Below you will find 18 crystals of four elements, together with their band gaps. These numbers were calculated using VASP and evGW@r2SCAN. The crystal structures used here had already been relaxed with HSE06, which is a different method. The mean atomic mass in the table is not a result of the calculations. It follows directly from the chemical formula.

| crystal | structure | mean atomic mass (u) | band gap (eV) |
|---|---|---|---|
| AgHgSI | Pmma | 117 | 2.7 |
| Cs2AgBiCl6 | Fm-3m | 80 | 4.1 |
| Ba3ZnP2O | P4/mmm | 79 | 1.7 |
| AlGa4In3As8 | Pm | 78 | 0.8 |
| GaInAsP | I-4m2 | 73 | 1.1 |
| Ba2HfTiO6 | P4/mmm | 60 | 4.5 |
| LaAlAg2O4 | C2/m | 56 | 3.2 |
| Cd4SiSnO8 | P2/m | 52 | 2.3 |
| Sr2HfTiO6 | P4/mmm | 50 | 4.8 |
| Y2ScCu3O6 | C2/m | 42 | 4.2 |
| MgBeGe2P4 | I-4 | 38 | 2.0 |
| BaCaTi2O6 | Pmm2 | 37 | 5.0 |
| MgBe3Ge4P8 | C2 | 37 | 1.9 |
| Li2LaAlO4 | C2/m | 30 | 5.3 |
| CuCSN | R3m | 30 | 3.7 |
| Mg2SiGeO6 | C2/m | 25 | 7.2 |
| Li8ZrSnO8 | Amm2 | 22 | 6.6 |
| Li8SiSnO8 | Amm2 | 18 | 7.3 |

Of the crystals in the table, Li8SiSnO8 has the largest band gap, at 7.3 eV, and AlGa4In3As8 has the smallest, at 0.8 eV. Broadly speaking, where the mean atomic mass is higher, the band gap is smaller.

Not every pair follows this. The band gap of Ba2HfTiO6 (4.5 eV) is larger than that of MgBe3Ge4P8 (1.9 eV), even though Ba2HfTiO6 has a higher mean atomic mass, 60 u against 37 u. We see this again for Cs2AgBiCl6 and MgBeGe2P4. Here Cs2AgBiCl6 has the higher mean atomic mass, 80 u compared with 38 u for MgBeGe2P4. Even so, its band gap is larger, at 4.1 eV as opposed to 2.0 eV. The 3 crystals that contain lithium have a mean band gap of 6.4 eV, while the rest have a mean of 3.3 eV.